**Volumes per atom of crystals of space group R-3m**

The volumes per atom listed here for 7 crystals of space group R-3m are calculated values. We obtained them with PBEsol in VASP. No calculation went into the mean atomic mass. It is derived from the formula of each crystal.

```json
[
  {"crystal": "Hf5Al2C3", "volume per atom (Å³)": 15.5, "mean atomic mass (u)": 98},
  {"crystal": "LaCuTe2", "volume per atom (Å³)": 27.6, "mean atomic mass (u)": 114},
  {"crystal": "BaPb3", "volume per atom (Å³)": 32.4, "mean atomic mass (u)": 190},
  {"crystal": "K2SrC2O6", "volume per atom (Å³)": 14.8, "mean atomic mass (u)": 26},
  {"crystal": "VAgP2", "volume per atom (Å³)": 14.7, "mean atomic mass (u)": 55},
  {"crystal": "Bi2Te3", "volume per atom (Å³)": 32.4, "mean atomic mass (u)": 160},
  {"crystal": "Cd4SnSe3S2", "volume per atom (Å³)": 22.0, "mean atomic mass (u)": 87}
]
```

As a rule, the mean atomic mass is higher where the volume per atom is larger. This is a tendency, not a strict law. Compare K2SrC2O6 with VAgP2. Although K2SrC2O6 has the larger volume per atom (14.8 Å³, against 14.7 Å³), its mean atomic mass of 26 u is lower than the 55 u of VAgP2.